For 12 crystals that contain magnesium, the densities of states near the Fermi level were calculated with LDA. The program used was VASP. The table below shows the results. All structures had first been relaxed with r2SCAN. The properties were then calculated with another method. The mean atomic mass follows from the chemical formula alone, so it is not a calculated result.

```
crystal,mean atomic mass (u),DOS within 0.2 eV of the Fermi level (states/eV per atom)
MgHf4Pt (C2/m),156,0.66
Mg2PtSn (P6_3/mmc),91,0.22
Sr2MgPd2 (C2/c),82,0.42
Mg2HfGeSe6 (R3),77,0.15
Mg2GeSnSe6 (R3),71,0.13
LiMgPdSn (F-43m),64,0.27
Mg6AgSb (Amm2),47,0.36
MgIn2SnO6 (P-6m2),47,0.24
Mg6PdSb (Amm2),47,0.43
Mg6CuSb (Amm2),41,0.32
MgSc (CsCl type),35,1.31
Mg3CuO4 (Pm-3m),25,0.17
```

The mean atomic mass does not follow the density of states near the Fermi level in any clear way for these crystals. MgSc has the highest density of states near the Fermi level, 1.31 states/eV per atom. Mg2GeSnSe6 has the lowest, 0.13 states/eV per atom.